## Calculated density of states near the Fermi level and Fermi velocity across crystals of space group P4/mmm that contain rhodium

The table below lists the density of states near the Fermi level and Fermi velocity of 13 crystals of space group P4/mmm that contain rhodium, all calculated with r2SCAN in VASP 6.6.1. We take the structures as relaxed with PBEsol and do not relax them again.

```
crystal  DOS within 0.2 eV of the Fermi level (states/eV per atom)  mean Fermi velocity (×10⁵ m/s)
Ga2RhRu                                                      0.290                           7.343
NbCo2Rh                                                      0.693                           3.533
Co2NiRh                                                      0.856                           3.655
Ti2RhRu                                                      0.699                           4.089
TaRhIr2                                                      0.351                           6.462
NbRhIr2                                                      0.379                           6.478
Hf2VRh                                                       0.981                           3.358
Ti2NiRh                                                      1.049                           2.825
Al2NiRh                                                      0.402                           4.746
Al2CoRh                                                      0.260                           4.865
Ag2RhRu                                                      1.509                           2.759
TaRhRu2                                                      0.904                           4.932
TiRh2W                                                       0.783                           4.210
```

Crystals with a higher density of states near the Fermi level mostly have a lower Fermi velocity. With a density of states near the Fermi level of 0.904 states/eV per atom, TaRhRu2 outranks NbCo2Rh at 0.693 states/eV per atom. Its Fermi velocity, however, comes out higher: 4.932 ×10⁵ m/s for TaRhRu2 against 3.533 ×10⁵ m/s for NbCo2Rh. The highest Fermi velocity belongs to Ga2RhRu (7.343 ×10⁵ m/s) and the lowest to Ag2RhRu (2.759 ×10⁵ m/s).